A table of elastic constant C11 and Debye temperature for crystals of space group I4/mmm that contain oxygen

For 9 crystals of space group I4/mmm that contain oxygen, the elastic constant C11 and Debye temperature were computed with SevenNet-0 in SevenNet, and the results appear in the table. The average atomic mass came from the formula alone, not from the calculations.

\begin{tabular}{lrrr}
\hline
crystal & C11 (GPa) & mean atomic mass (u) & elastic Debye temperature (K) \\
\hline
Ce2InO2 & 120.3 & 85.41 & 280.0 \\
Ca2ZnCl2O2 & 142.0 & 35.49 & 389.4 \\
Ba3V2O7 & 146.6 & 52.16 & 380.2 \\
Ba3Y2O5F2 & 147.7 & 58.98 & 334.4 \\
Sc2TeO2 & 158.8 & 49.90 & 322.7 \\
Ba3Sn2O7 & 192.0 & 63.45 & 386.4 \\
CaZn2O3 & 196.5 & 36.47 & 463.0 \\
Sr2Ti2P2OF2 & 205.3 & 42.99 & 395.0 \\
Sr4Hf3O10 & 298.0 & 61.53 & 460.8 \\
\hline
\end{tabular}

Crystals with a higher elastic constant C11 mostly had a higher Debye temperature as well. Not every pair followed this tendency. Sc2TeO2 had the higher elastic constant C11 (158.8 GPa against 142.0 GPa for Ca2ZnCl2O2), yet its Debye temperature was lower: 322.7 K against 389.4 K. At one end of the range was CaZn2O3, with a Debye temperature of 463.0 K. At the other was Ce2InO2, with 280.0 K.